# Crystals that contain tantalum: density of states near the Fermi level and Fermi velocity

The following table presents calculated values of the density of states near the Fermi level and Fermi velocity for 15 crystals that contain tantalum. The calculations were performed in VASP 6.6.1 with PBE. The crystal structures used in these calculations had previously been relaxed with PBEsol. Whereas the other quantities were calculated, the mean atomic mass is fixed by the chemical formula.

| crystal | mean atomic mass (u) | DOS within 0.2 eV of the Fermi level (states/eV per atom) | mean Fermi velocity (×10⁵ m/s) |
|---|---|---|---|
| TiTa2 (P-3m1) | 136.6 | 1.60 | 3.080 |
| Ta2V (Fmmm) | 137.6 | 1.45 | 4.022 |
| TaIn2Ni (I4/mmm) | 117.3 | 1.35 | 2.034 |
| TiTaC2 (Pmm2) | 63.2 | 0.81 | 2.773 |
| TaW (Cmmm) | 182.4 | 0.72 | 6.649 |
| TaSiGe2 (R3m) | 88.6 | 0.65 | 2.875 |
| Ta2SiC (R-3m) | 100.5 | 0.64 | 5.172 |
| TiTaSi2 (Pmm2) | 71.2 | 0.55 | 4.955 |
| TaMo2 (CdI2 type) | 124.3 | 0.50 | 7.611 |
| TiTaGe2 (Pmm2) | 93.5 | 0.45 | 5.716 |
| Ta2BP (R-3m) | 100.9 | 0.37 | 4.510 |
| ZrTaCN (P4/mmm) | 74.5 | 0.32 | 8.887 |
| TaC (rock salt) | 96.5 | 0.31 | 9.612 |
| TiTaC2 (R-3m) | 63.2 | 0.30 | 6.791 |
| TiTaC2 (P4/mmm) | 63.2 | 0.30 | 6.958 |

The Fermi velocity and the density of states near the Fermi level tend to move in opposite directions: crystals with a higher Fermi velocity mostly show a lower density of states near the Fermi level. Compared with Ta2BP, TaW has the higher Fermi velocity (6.649 ×10⁵ m/s against 4.510 ×10⁵ m/s) and nevertheless the higher density of states near the Fermi level (0.72 states/eV per atom against 0.37 states/eV per atom), contrary to the tendency. Another case of this kind concerns ZrTaCN and TiTaC2 (R-3m). Of the two, ZrTaCN has the higher Fermi velocity, 8.887 ×10⁵ m/s as opposed to 6.791 ×10⁵ m/s, whereas its density of states near the Fermi level is higher: 0.32 states/eV per atom against 0.30 states/eV per atom for TiTaC2 (R-3m). The Fermi velocity ranges from 2.034 ×10⁵ m/s for TaIn2Ni to 9.612 ×10⁵ m/s for TaC.